## Calculated formation energies of crystals that contain scandium

For this exercise we took 6 crystals that contain scandium and calculated their formation energies with RPA@r2SCAN, using VASP. The results are in the table. As a first step, done beforehand, the crystal structures had been relaxed with r2SCAN. The mean atomic mass in the table was not a result of the calculations. It followed directly from the chemical formula.

```
crystal  structure  mean atomic mass (u)  formation energy (eV/atom)
ScAuO2    P6_3/mmc                 68.48                     -2.4097
ScGa2       P6/mmm                 61.47                     -0.5587
ScInN2       P-4m2                 46.95                     -0.8554
ScAl2       P6/mmm                 32.97                     -0.4775
ScAlO3        R-3c                 23.99                     -3.5081
ScB2        P6/mmm                 22.19                     -0.8765
```

The highest formation energy in the table belonged to ScAl2, with -0.4775 eV/atom, and the lowest to ScAlO3, with -3.5081 eV/atom. Sorting the crystals by mean atomic mass did not put the formation energy in any clear order. We then looked at a series in which one element moved down its group while the rest stayed the same: ScB2 -0.8765 eV/atom, ScAl2 -0.4775 eV/atom, ScGa2 -0.5587 eV/atom. Here the formation energy went up at some steps and down at others.